Change in volume per atom, distance to the site's neighbours and density of states near the Fermi level across zinc-doped crystals

The table we put together listed the change in volume per atom, distance to the site's neighbours and density of states near the Fermi level of 13 zinc-doped crystals, all calculated with PBEsol in the unnamed code.

```
crystal     crystal structure                      defect  change in volume (%)  mean distance to neighbours (Å)  DOS within 0.4 eV of the Fermi level (states/eV per atom)
Sc3InN                  Pm-3m  Zn-doped, cell of 35 atoms                  -0.6                            3.083                                                       0.43
WSi2                   I4/mmm  Zn-doped, cell of 27 atoms                   1.0                            2.651                                                       0.19
Al3CoNi2                P-3m1  Zn-doped, cell of 36 atoms                  -0.1                            2.493                                                       0.59
TaC                 rock salt  Zn-doped, cell of 54 atoms                  -0.1                            2.237                                                       0.29
AlAs                NiAs type  Zn-doped, cell of 36 atoms                   0.0                            2.635                                                       0.26
Co2PdPtSi4                 Pm  Zn-doped, cell of 32 atoms                   1.4                            2.572                                                       0.28
Ti3WSi2Ge2                 Pm  Zn-doped, cell of 32 atoms                   0.1                            2.752                                                       0.59
Ac4LiHgGe2               R-3m  Zn-doped, cell of 32 atoms                  -0.8                            3.260                                                       0.83
Ti                        hcp  Zn-doped, cell of 36 atoms                  -0.6                            2.840                                                       1.25
GaBSb2                   P3m1  Zn-doped, cell of 72 atoms                   1.1                            2.563                                                       0.10
La4InTe3               I4/mmm  Zn-doped, cell of 32 atoms                  -0.8                            3.148                                                       0.57
Ca2Co2O5                 Pbam  Zn-doped, cell of 36 atoms                   1.3                            1.966                                                       0.56
TiAlCu2               Heusler  Zn-doped, cell of 32 atoms                  -0.4                            2.578                                                       0.44
```

With almost equal distances to the site's neighbours (2.651 Å for Zn-doped WSi2, 2.635 Å for Zn-doped AlAs), the two still differed clearly in change in volume per atom, 1.0 % against 0.0 %. On the whole, distance to the site's neighbours and change in volume per atom pulled in opposite directions here. Where the distance to the site's neighbours was larger, the change in volume per atom was mostly smaller. Take Zn-doped WSi2 and Zn-doped Al3CoNi2. Zn-doped WSi2 had a larger distance to the site's neighbours (2.651 Å vs. 2.493 Å) but a larger change in volume per atom (1.0 % vs. -0.1 %), which went against the trend. Averaged over the 3 crystals that contain cobalt, the change in volume per atom came to 0.9 %, and over the rest to -0.1 %.